## Crystals of space group Cmcm: bulk modulus and volume per atom

The table gives calculated values for 11 crystals of space group Cmcm. It shows the bulk modulus and volume per atom. We used PBEsol in the unnamed plane-wave code for all of them.

```
crystal        bulk modulus (GPa)  volume per atom (Å³)
CsAg2I3                     11.38                38.520
InI                         20.99                34.622
Cs2InAgBr3Cl3               24.85                30.519
ThAu                       102.32                25.116
SrCuSeO                     51.18                19.714
ZrTiGe                     131.76                17.864
Zr2HfAlN                   149.48                16.861
TiAlAg2                    124.04                16.209
Cu2AgSn                    116.95                15.322
V3Mo                       217.66                13.487
TiNb2N3                    325.02                10.077
```

Crystals with a larger volume per atom mostly have a lower bulk modulus. This is a trend, not a strict rule. The trend does not hold for ZrTiGe and Cu2AgSn. ZrTiGe has a volume per atom of 17.864 Å³ and Cu2AgSn one of 15.322 Å³. Still, the bulk modulus of ZrTiGe is higher: 131.76 GPa against 116.95 GPa. The largest volume per atom belongs to CsAg2I3, with 38.520 Å³. The smallest volume per atom belongs to TiNb2N3, with 10.077 Å³. Taking only the 3 crystals that contain titanium, the mean volume per atom is 14.717 Å³. Taking all the others, it is 24.270 Å³.